The table lists 16 point defects in crystals that contain aluminium with their maximum gap near the Fermi level and distance to the site's neighbours. All values were calculated with PBE in GPAW.

| crystal | crystal structure | defect | max. gap near the Fermi level (eV) | mean distance to neighbours (Å) |
|---|---|---|---|---|
| AlInP2 | R3m | Ge-doped, cell of 28 atoms | 1.16 | 2.43 |
| Al4Te2SeS | Pm | 12.5% Sn, +0.5% biaxial strain in the (100) plane | 0.64 | 2.71 |
| AlGa3Sb4 | P-43m | 25% Ge | 0.26 | 2.51 |
| Al3Ga4As7 | Cm | Ge-doped, cell of 28 atoms | 0.38 | 2.55 |
| GaAlAs2 | C2 | 11.1% Zn | 0.93 | 2.47 |
| Al2AsP | R3m | Ge-doped, cell of 28 atoms | 1.11 | 2.46 |
| Al2BAs3 | P3m1 | Se-doped, cell of 24 atoms | 0.53 | 2.18 |
| Al4AsP3 | P-4m2 | Ge-doped, +1.5% biaxial strain in the (001) plane, cell of 32 atoms | 1.14 | 2.50 |
| AlGa2As3 | Pm | Te-doped, cell of 24 atoms | 0.46 | 2.72 |
| AlP | zinc blende | Cd-doped, cell of 54 atoms | 1.48 | 2.53 |
| Al2In3As3P2 | R3m | Cd-doped, cell of 30 atoms | 0.40 | 2.57 |
| AlIn2AsP2 | P3m1 | Mg-doped, cell of 24 atoms | 0.59 | 2.56 |
| AlIn2N3 | P3m1 | 5.56% C | 0.30 | 2.13 |
| AlInAsP | P3m1 | Ge-doped, cell of 36 atoms | 0.64 | 2.51 |
| Ga3AlAs4 | Amm2 | Bi-doped, cell of 32 atoms | 0.21 | 2.68 |
| Al2TeSe | – | I-doped, sheet, cell of 36 atoms | 1.62 | 2.83 |

Among these crystals, the maximum gap near the Fermi level of I-doped Al2TeSe is largest, namely 1.62 eV. That of Bi-doped Ga3AlAs4 is smallest, namely 0.21 eV. Here the distance to the site's neighbours does not follow the maximum gap near the Fermi level in any clear way. The 5 crystals that contain gallium have a mean maximum gap near the Fermi level of 0.45 eV. For the others, the mean is 0.87 eV.